Calculations with PET-OMAD-S in UPET were carried out for 12 crystals of space group Pmmm, and the resulting shear modulus, volume per atom, minimum optical phonon frequency and bulk modulus are collected below.

```
crystal     shear modulus (GPa)  volume per atom (Å³)  min. optical phonon at Γ (cm⁻¹)  bulk modulus (GPa)
HfNb7N8                  155.89                10.602                             -270              310.81
ZrWSi2                    68.07                15.765                             -153              168.23
Pt3GeS4                   19.28                19.263                             -101               84.84
TiNbSiGe                  52.44                15.536                              -40              145.22
AlGaCu                    35.78                15.909                               65               87.58
Ta3VC4                   167.10                10.476                               67              300.81
TiTaRe2                   88.28                15.323                              105              247.85
TiNbAl12W2                82.72                15.178                              107              127.45
AgIrRu2                  118.69                14.295                              118              229.33
Ti2SiGe                   37.61                14.817                              118              127.67
TaW2Mo                    96.23                16.003                              139              259.05
Ti2AlGa                   61.51                15.410                              144              113.67
```

A higher shear modulus mostly goes with a smaller volume per atom. One departure from this is found for TaW2Mo compared with Ti2SiGe. The shear modulus is higher for TaW2Mo (96.23 GPa against 37.61 GPa), but the volume per atom is larger (16.003 Å³ against 14.817 Å³). For Pt3GeS4, a volume per atom of 19.263 Å³ is obtained, the largest in the table. The smallest, 10.476 Å³, is obtained for Ta3VC4. Averaged over the 3 crystals that contain germanium, the volume per atom is 16.539 Å³. For the remaining crystals the average is 14.329 Å³.

Imaginary phonon frequencies are listed as negative numbers in the table. Their presence means that the structure is not stable in this form.